Density and effective electron mass for a set of crystals of two elements

For 8 crystals of two elements, density and effective electron mass were calculated with optB88-vdW using CP2K. The results are given below. Mean atomic mass is given for reference and is fixed by the formula of each crystal.

| crystal | structure | density (g/cm³) | mean atomic mass (u) | electron mass (mₑ) |
|---|---|---|---|---|
| SnO2 | I4_1/amd | 5.790 | 50.2 | 0.182 |
| GeO2 | P6_222 | 3.483 | 34.9 | 0.382 |
| GeO2 | Fd-3m | 2.712 | 34.9 | 0.323 |
| SiO2 | rutile | 4.187 | 20.0 | 0.438 |
| SnO2 | Pbcn | 6.704 | 50.2 | 0.142 |
| TiO2 | P2_1/c | 4.510 | 26.6 | 1.996 |
| TiO2 | P6_222 | 2.216 | 26.6 | 1.215 |
| GeO2 | C2/c | 3.872 | 34.9 | 0.446 |

TiO2 (P2_1/c) has the largest effective electron mass, at 1.996 mₑ. SnO2 (Pbcn) has the smallest, at 0.142 mₑ. Where the effective electron mass is larger, the mean atomic mass is usually lower. The tendency does not hold for TiO2 (P2_1/c) compared with SiO2. With effective electron mass values of 1.996 mₑ and 0.438 mₑ, their mean atomic masses are 26.6 u and 20.0 u, so the mean atomic mass of TiO2 (P2_1/c) is higher.